## Crystals that contain oxygen, calculated elastic constant C33 and minimum direct gap

This table covers 11 crystals that contain oxygen. Listed are elastic constant C33 and minimum direct gap, calculated at the r2SCAN+rVV10 level with the unnamed plane-wave code. The mean atomic mass needs no calculation. It is fixed by the formula. Whether each of these crystals can actually be made is not settled by calculations of this kind. Some of them exist only on paper.

```
crystal,structure,mean atomic mass (u),C33 (GPa),minimum direct gap (eV)
ZnBe3O4,I-42m,19.55,277.1,5.15
GaBO3,R-3c,25.71,302.3,5.10
AlGaCu2O4,P-3m1,35.97,570.9,2.67
ScAlIn2O6,P-6m2,39.76,298.8,3.13
AlInCu2O4,P-3m1,41.61,478.2,1.83
HfZnGe2O5,P3m1,52.12,29.5,0.39
Ba4TaNbAl2O12,I4/mmm,53.46,251.7,0.94
WMoO4,P-6m2,57.30,63.1,1.46
Ca4Sb2O,I4/mmm,59.98,99.1,1.51
W3MoO8,P-6m2,64.62,62.7,1.37
WPbO4,I4_1/a,75.84,104.0,3.67
```

At the top of the elastic constant C33 range is AlGaCu2O4 with 570.9 GPa. At the bottom is HfZnGe2O5 with 29.5 GPa. In most pairs of crystals, the one with the higher elastic constant C33 has the lower mean atomic mass. WPbO4 and HfZnGe2O5 run against this tendency. WPbO4 has the higher elastic constant C33, 104.0 GPa against 29.5 GPa, yet its mean atomic mass is higher: 75.84 u against 52.12 u. Of the crystals, 4 contain aluminium. Their elastic constant C33 averages 399.9 GPa, against 134.0 GPa for the remainder.